Formation energy and maximum atomic spin moment for crystals that contain titanium

This table holds formation energy and maximum atomic spin moment of 10 crystals that contain titanium. None of it is measured. I calculated everything with PBE in VASP 6.6.1. The mean atomic mass column comes straight from the formula.

| crystal | formation energy (eV/atom) | mean atomic mass (u) | max. spin moment of an atom (μB) |
|---|---|---|---|
| Ti3Fe2Ge (Fd-3m) | -0.416 | 54.65 | 0.00 |
| NaTi4BiO8 (R3m) | -2.405 | 39.39 | 0.51 |
| Ti2VCo3Si3 (Amm2) | -0.708 | 45.30 | 0.54 |
| HfTi2VO8 (Cm) | -2.970 | 37.76 | 0.93 |
| TiVO4 (C2/c) | -2.684 | 27.13 | 1.12 |
| HfTiFe4 (P-3m1) | -0.306 | 74.96 | 1.80 |
| Ti6Fe16Sn7 (Fm-3m) | 0.062 | 69.37 | 2.21 |
| TiFeSn3 (Cmce) | -0.029 | 91.97 | 2.22 |
| TiCrMoN3 (P3m1) | -0.776 | 39.64 | 2.33 |
| TiMnSn4 (P6_222) | -0.113 | 96.27 | 2.93 |

Where the mean atomic mass is higher, the formation energy is mostly higher as well. One exception: TiMnSn4 has a higher mean atomic mass than Ti6Fe16Sn7, 96.27 u against 69.37 u, but its formation energy is lower, -0.113 eV/atom against 0.062 eV/atom.